Below are density, mean nearest-neighbour distance and formation energy for 9 crystals of two elements, as obtained from calculations with PET-MAD-S 1.6 in UPET. The column for mean atomic mass is computed from the formula alone.

\begin{tabular}{lrrrr}
\hline
crystal & density (g/cm³) & mean nearest-neighbour distance (Å) & formation energy (eV/atom) & mean atomic mass (u) \\
\hline
Ca3In (Fm-3m) & 3.035 & 3.4697 & -0.2774 & 58.76 \\
Mg5Au (R32) & 4.343 & 3.0341 & -0.1898 & 53.08 \\
InTe (I4/mcm) & 6.070 & 3.0327 & -0.3972 & 121.21 \\
MgAl (Fd-3m) & 2.266 & 2.9843 & 0.0486 & 25.64 \\
AgTe3 (R3m) & 7.204 & 2.9747 & 0.0979 & 122.67 \\
Na2Au (I4/mcm) & 5.426 & 2.9569 & -0.2747 & 80.98 \\
TaW2 (P-3m1) & 18.357 & 2.7680 & -0.0709 & 182.88 \\
InCu (R-3m) & 8.434 & 2.7370 & 0.1243 & 89.18 \\
TiSi (Pnma) & 4.254 & 2.4724 & -0.8015 & 37.98 \\
\hline
\end{tabular}

Of all entries, TaW2 shows the highest density (18.357 g/cm³) and MgAl the lowest (2.266 g/cm³). The data show a tendency for density to increase with mean atomic mass: entries with a higher mean atomic mass mostly have a higher density. The tendency does not hold for Ca3In compared with Mg5Au. With mean atomic mass values of 58.76 u and 53.08 u, their densities are 3.035 g/cm³ and 4.343 g/cm³, so the density of Ca3In is lower. Density is mean atomic mass over volume per atom. For Ca3In the volume per atom is 32.2 Å³, for Mg5Au it is 20.3 Å³. That gap is large enough that Ca3In is less dense despite its heavier atoms.